Formation energy, density and band gap of crystals of space group Cm

The table below lists 15 crystals of space group Cm with their formation energy, density and band gap, all of them calculated with PBE+D3 in CP2K.

| crystal | formation energy (eV/atom) | density (g/cm³) | band gap (eV) |
|---|---|---|---|
| AlGaIn2O6 | −1.891 | 5.870 | 1.475 |
| Al2InN3 | −0.952 | 4.815 | 1.890 |
| Zn3CdHg2O6 | −0.928 | 7.570 | 0.000 |
| MgZnTe2 | −0.671 | 4.593 | 1.382 |
| Al4As3P | −0.513 | 3.366 | 1.449 |
| AlGa2SbAs2 | −0.318 | 4.781 | 0.390 |
| Bi6Te4Se3S2 | −0.298 | 7.354 | 0.208 |
| Ga2InSbAs2 | −0.258 | 5.332 | 0.000 |
| Al4Sb3P | −0.229 | 3.860 | 0.680 |
| In2AsP | −0.227 | 5.060 | 0.000 |
| Hg3SeS2 | −0.202 | 7.594 | 0.000 |
| GaIn4Sb3As2 | −0.181 | 5.444 | 0.000 |
| GaIn5Sb5As | −0.135 | 5.458 | 0.000 |
| Si7Ge3C4 | 0.211 | 3.864 | 0.000 |
| GePb3C2 | 1.202 | 8.692 | 0.000 |

If you run down the column, GePb3C2 has the highest formation energy at 1.202 eV/atom, and AlGaIn2O6 has the lowest at −1.891 eV/atom. On the whole, the higher the formation energy, the smaller the band gap, as a rule rather than without fail. Compare Al4Sb3P with Zn3CdHg2O6. The formation energy is higher for Al4Sb3P (−0.229 eV/atom against −0.928 eV/atom), but the band gap of Al4Sb3P is larger (0.680 eV against 0.000 eV). Averaged over the 5 crystals that contain aluminium, the formation energy is −0.781 eV/atom. For the remaining ones it is −0.149 eV/atom.